Table of band gap and density for crystals of space group P2_1/m

Calculated values of band gap and density for 9 crystals of space group P2_1/m follow. Method: PBE, program: unnamed code.

```
crystal   band gap (eV)  density (g/cm³)
RbBr               4.16              3.1
ZrO3               3.53              4.4
GeSn2O3            0.95              5.4
Mo2Se5             0.47              5.5
Ge2Sb2Se           0.00              5.5
HfO3               3.39              7.2
Bi                 0.00              9.5
AlRu4              0.00             10.3
AlAu               0.00             10.6
```

Crystals with a larger band gap mostly have a lower density. Compare HfO3 with Mo2Se5: band gap 3.39 eV and 0.47 eV, density 7.2 g/cm³ and 5.5 g/cm³. Here the larger band gap comes with the higher density.